**Calculated maximum shift of a host atom, maximum gap near the Fermi level and defect formation energy for point defects in crystals that contain tellurium**

LDA calculations in CP2K 2026.2 supplied the maximum shift of a host atom, maximum gap near the Fermi level and defect formation energy of the 10 point defects in crystals that contain tellurium in the following table.

| crystal | crystal structure | defect | max. shift of a host atom (Å) | max. gap near the Fermi level (eV) | defect formation energy (eV) |
|---|---|---|---|---|---|
| PbTe | rock salt | Pb vacancy, cell of 31 atoms | 0.03 | 0.5 | 1.317 |
| Sn4Te2SeS | P2/m | S-on-Se antisite, −1.5% biaxial strain in the (001) plane, cell of 32 atoms | 0.06 | 0.2 | −0.124 |
| Sc2Ge2Te5 | P-3m1 | Cu interstitial, cell of 37 atoms | 0.07 | 0.4 | 0.609 |
| Al2TeSe | – | Se-on-Te antisite, sheet, cell of 36 atoms | 0.09 | 1.7 | −0.840 |
| SnBiSbTe4 | R3m | Bi vacancy, cell of 27 atoms | 0.23 | 0.4 | 1.620 |
| Ge2Sb2Te5 | P-3m1 | Ge vacancy, cell of 35 atoms | 0.29 | 0.3 | 0.305 |
| BiSbTe2Se | P1 | Se vacancy (next to 2 Bi and 1 Sb), cell of 29 atoms | 0.34 | 0.3 | 1.474 |
| MoTe4Br | – | Mo vacancy, sheet, cell of 35 atoms | 0.69 | 0.8 | 2.256 |
| Cd4Te2SeS | Pmm2 | S vacancy, cell of 31 atoms | 0.77 | 1.0 | 2.723 |
| MgZn2Cd2Te5 | R3m | Te vacancy (next to 1 Mg and 3 Zn), cell of 29 atoms | 0.96 | 0.9 | 3.388 |

The maximum shift of a host atom ranges from 0.03 Å for the Pb vacancy in PbTe to 0.96 Å for the Te vacancy in MgZn2Cd2Te5. The maximum shift of a host atom and the defect formation energy broadly go together: crystals whose maximum shift of a host atom is larger mostly have a higher defect formation energy. The tendency fails for the Se-on-Te antisite in Al2TeSe relative to the Pb vacancy in PbTe: the maximum shift of a host atom is larger for the Se-on-Te antisite in Al2TeSe (0.09 Å, as against 0.03 Å), whereas the defect formation energy is lower (−0.840 eV, as against 1.317 eV).

The defects are treated as neutral, and the pure elements serve as the reference for the atoms exchanged.